Crystals that contain germanium: mean nearest-neighbour distance, elastic constant C12 and elastic constant C33

This table contains 9 crystals that contain germanium. Their mean nearest-neighbour distance, elastic constant C12 and elastic constant C33 were computed with PET-OMat-S in UPET 0.3.1.

<table>
<tr><th>crystal</th><th>mean nearest-neighbour distance (Å)</th><th>C12 (GPa)</th><th>C33 (GPa)</th></tr>
<tr><td>Cs2GePbCl6 (P4/mmm)</td><td>2.941</td><td>9.80</td><td>50.0</td></tr>
<tr><td>SiGe4 (R-3m)</td><td>2.450</td><td>30.89</td><td>137.8</td></tr>
<tr><td>Si9Ge2Sn3 (R3m)</td><td>2.454</td><td>35.61</td><td>91.1</td></tr>
<tr><td>CaZnGeSe3 (P-6)</td><td>2.690</td><td>50.74</td><td>96.9</td></tr>
<tr><td>Si3Ge2C (P3m1)</td><td>2.161</td><td>52.61</td><td>217.2</td></tr>
<tr><td>CoNiGe4 (P4/mmm)</td><td>2.451</td><td>109.27</td><td>177.3</td></tr>
<tr><td>Ni6Si2Ge (P-6)</td><td>2.347</td><td>146.57</td><td>162.1</td></tr>
<tr><td>Ru3Mo3SiGe2 (P-6)</td><td>2.482</td><td>176.98</td><td>316.6</td></tr>
<tr><td>Ni2Pd2SiGe (P-6m2)</td><td>2.468</td><td>369.50</td><td>238.3</td></tr>
</table>

A general tendency is observed for the elastic constant C12 and the elastic constant C33 to rise together. The tendency is not followed by Ni6Si2Ge and Si3Ge2C. Although the elastic constant C12 of Ni6Si2Ge is higher (146.57 GPa against 52.61 GPa), its elastic constant C33 is lower than that of Si3Ge2C (162.1 GPa against 217.2 GPa). These results do not indicate whether every crystal listed can be made, and some of the crystals exist only on paper.